The table below lists 10 point defects in crystals that contain zinc with their distance to the site's neighbours and change in volume per atom. All values were calculated with PBE in Quantum ESPRESSO.

```json
[
  {"crystal": "MgZnO2", "crystal structure": "P3m1", "defect": "25% La", "mean distance to neighbours (Å)": 2.38, "change in volume (%)": 8.42},
  {"crystal": "ZnGeN2", "crystal structure": "R3m", "defect": "S-doped, cell of 28 atoms", "mean distance to neighbours (Å)": 2.36, "change in volume (%)": 5.89},
  {"crystal": "Zn4CdTeS4", "crystal structure": "R3m", "defect": "25% Ga", "mean distance to neighbours (Å)": 2.43, "change in volume (%)": 4.02},
  {"crystal": "Zn5CdS6", "crystal structure": "P3m1", "defect": "In-doped, cell of 36 atoms", "mean distance to neighbours (Å)": 2.64, "change in volume (%)": 2.54},
  {"crystal": "ZnS", "crystal structure": "P6_3mc", "defect": "25% Al", "mean distance to neighbours (Å)": 2.34, "change in volume (%)": 2.16},
  {"crystal": "Mg5ZnO6", "crystal structure": "P31m", "defect": "6.67% Ga", "mean distance to neighbours (Å)": 1.92, "change in volume (%)": 1.07},
  {"crystal": "Zn3Cu3P4", "crystal structure": "P-43m", "defect": "6.25% S", "mean distance to neighbours (Å)": 2.48, "change in volume (%)": 0.34},
  {"crystal": "MgZn3O4", "crystal structure": "Pm", "defect": "25% N", "mean distance to neighbours (Å)": 1.99, "change in volume (%)": 0.21},
  {"crystal": "MgZn4CdO6", "crystal structure": "P3m1", "defect": "Al-doped, cell of 36 atoms", "mean distance to neighbours (Å)": 1.82, "change in volume (%)": -0.47},
  {"crystal": "ZnBe4Pd", "crystal structure": "F-43m", "defect": "Ni-doped, cell of 24 atoms", "mean distance to neighbours (Å)": 2.54, "change in volume (%)": -1.50}
]
```

The largest distance to the site's neighbours in the table belongs to In-doped Zn5CdS6, with 2.64 Å, and the smallest to Al-doped MgZn4CdO6, with 1.82 Å. In this table, the change in volume per atom and the distance to the site's neighbours show no clear relation. Averaged over the 4 crystals that contain oxygen, the distance to the site's neighbours is 2.03 Å. For the remaining crystals the mean is 2.46 Å.